# Density and volume per atom of crystals that contain silicon

The table lists the density and volume per atom of 8 crystals that contain silicon, calculated with PBE in the unnamed plane-wave code.

```
crystal   structure  density (g/cm³)  volume per atom (Å³)
SiC3     Cu3Au type              3.2                  8.29
BeSi3    Cu3Au type              3.0                 12.79
Si2C3        P4/mmm              2.3                 13.32
Mo5Si2         Cmmm              8.6                 14.87
HfSi2B2       P-6m2              5.7                 15.05
SiGe2N       P6/mmm              4.4                 17.68
Si2As        P4/mbm              3.9                 18.72
Si5Ge        P4/mmm              2.3                 26.11
```

Similar volume per atom does not mean similar density: Mo5Si2 and HfSi2B2 have volumes per atom of 14.87 Å³ and 15.05 Å³, yet densities of 8.6 g/cm³ and 5.7 g/cm³. The table shows no clear relation between volume per atom and density. To obtain density in g/cm³, divide the mean atomic mass (in u) by the volume per atom (in Å³) and multiply by 1.6605.